Crystals of space group P6/mmm: basal-plane product of resistivity and mean free path, basal-plane Drude plasma energy and bulk modulus

The 9 crystals of space group P6/mmm in the table are listed with their basal-plane product of resistivity and mean free path, basal-plane Drude plasma energy and bulk modulus. These were obtained from calculations with r2SCAN in VASP.

| crystal | basal-plane product of resistivity and mean free path (×10⁻¹⁶ Ω m²) | basal-plane Drude plasma energy (eV) | bulk modulus (GPa) |
|---|---|---|---|
| SrGa2 | 17.169 | 4.35 | 47.73 |
| YGa2 | 14.349 | 5.05 | 81.92 |
| MgB2 | 8.597 | 7.28 | 154.80 |
| YB2 | 11.134 | 5.40 | 167.03 |
| AlB2 | 11.321 | 8.38 | 193.39 |
| ZrB2 | 22.157 | 4.62 | 243.47 |
| NbB2 | 6.135 | 8.48 | 297.18 |
| MoB2 | 5.600 | 8.01 | 313.34 |
| TaB2 | 5.833 | 9.20 | 316.03 |

A higher basal-plane Drude plasma energy generally goes with a higher bulk modulus. MgB2 and ZrB2 run against this tendency. MgB2 has the higher basal-plane Drude plasma energy, 7.28 eV against 4.62 eV, but its bulk modulus, 154.80 GPa, is lower than the 243.47 GPa of ZrB2. In the table, TaB2 has the highest bulk modulus, at 316.03 GPa, and SrGa2 has the lowest bulk modulus, at 47.73 GPa.